The data cover 9 crystals that contain oxygen. Their minimum direct gaps were computed in GPAW at the HSE06@PBE level. The structures used here come from an earlier relaxation with PBE. Unlike the other columns, the mean atomic mass is fixed by the formula.

```
crystal            mean atomic mass (u)  minimum direct gap (eV)
LiNbO3 (R-3)                         30                    5.868
LuAlSi2O7 (C2/m)                     34                    6.674
Cd2SiGeO6 (R3)                       42                    3.441
Sr2ZrPbO6 (C2/m)                     57                    3.645
LiYO2 (P2_1/c)                       32                    5.727
HfSi2GeO8 (Pmmm)                     36                    3.495
SnC2O6 (C222)                        27                    4.015
KBe2BCl2O3 (R32)                     21                    7.084
LuY2ClO4 (P4/mmm)                    57                    3.842
```

Crystals with a higher mean atomic mass mostly have a smaller minimum direct gap. This is a tendency, and exceptions occur. LuAlSi2O7 and SnC2O6 go against this tendency. LuAlSi2O7 has the higher mean atomic mass of the two (34 u against 27 u). Yet its minimum direct gap is larger (6.674 eV against 4.015 eV). The minimum direct gap ranges from 3.441 eV for Cd2SiGeO6 to 7.084 eV for KBe2BCl2O3.